Calculations with r2SCAN in VASP provide the mean nearest-neighbour distance, elastic constant C13 and Poisson's ratio of 6 crystals of space group P3m1, which are given in the table below.

<table>
<tr><th>crystal</th><th>mean nearest-neighbour distance (Å)</th><th>C13 (GPa)</th><th>Poisson's ratio</th></tr>
<tr><td>Mg2CdTe2Se</td><td>2.696</td><td>27.54</td><td>0.34</td></tr>
<tr><td>AlGaInSb3</td><td>2.691</td><td>26.83</td><td>0.26</td></tr>
<tr><td>AlGaSbAs</td><td>2.514</td><td>26.79</td><td>0.25</td></tr>
<tr><td>Si5Pb</td><td>2.395</td><td>35.39</td><td>0.25</td></tr>
<tr><td>ScGa2N3</td><td>1.974</td><td>93.68</td><td>0.33</td></tr>
<tr><td>AlSiCN</td><td>1.846</td><td>79.61</td><td>0.21</td></tr>
</table>

In general, a higher elastic constant C13 goes together with a smaller mean nearest-neighbour distance. An exception is Mg2CdTe2Se. Its elastic constant C13 of 27.54 GPa exceeds the 26.79 GPa of AlGaSbAs, but its mean nearest-neighbour distance, 2.696 Å, is larger than that of AlGaSbAs, 2.514 Å.